**Table of lattice parameter a, elastic constant C44 and density: crystals of space group Pm-3m that contain selenium**

This memo covers 7 crystals of space group Pm-3m that contain selenium. Their lattice parameter a, elastic constant C44 and density were calculated with VASP using PBE, and the results are tabulated below.

```
crystal   a (Å)  C44 (GPa)  density (g/cm³)
Na8SeS3   6.640       16.7              2.0
CaSn3Se4  6.036       17.9              5.4
K8SeO3    6.843        2.5              2.3
La4Se3S   6.051       18.4              6.2
Mg3ZnSe4  5.474       40.1              4.6
Ba4Se3O   6.474       17.8              4.9
Zn4Se3S   5.308       36.9              5.9
```

Broadly, elastic constant C44 and lattice parameter a move in opposite directions: where the elastic constant C44 is higher, the lattice parameter a is usually smaller. This does not hold for every pair. La4Se3S has the higher elastic constant C44 (18.4 GPa against 17.9 GPa for CaSn3Se4), yet its lattice parameter a is larger: 6.051 Å against 6.036 Å. Of the crystals listed, Mg3ZnSe4 has the highest elastic constant C44 (40.1 GPa) and K8SeO3 the lowest (2.5 GPa).